Calculations with PBEsol, carried out in VASP, give the effective hole mass and effective electron mass of the 11 crystals of space group P3m1 listed below.

| crystal | hole mass (mₑ) | electron mass (mₑ) |
|---|---|---|
| Ga2InAsP2 | 0.12 | 0.056 |
| AlIn3AsP3 | 0.16 | 0.067 |
| ZnCdTeSe | 0.18 | 0.074 |
| MgZn2Cd3Te6 | 0.24 | 0.080 |
| Cd4HgS5 | 0.25 | 0.079 |
| Al5GaP6 | 0.38 | 0.358 |
| Ba3SrTaNbS9 | 0.70 | 0.301 |
| CaZn5O6 | 0.77 | 0.195 |
| Al7InN8 | 0.80 | 0.473 |
| YScIn2N4 | 1.12 | 0.154 |
| Zr2HfSiC4 | 1.15 | 0.513 |

A tendency can be seen for the effective electron mass to be larger in crystals whose effective hole mass is larger. Compared with Al5GaP6, YScIn2N4 has the larger effective hole mass (1.12 mₑ against 0.38 mₑ). Even so, its effective electron mass is smaller: 0.154 mₑ against 0.358 mₑ. Of all the entries, Zr2HfSiC4 reaches the largest effective electron mass and Ga2InAsP2 the smallest effective electron mass, at 0.513 mₑ and 0.056 mₑ respectively.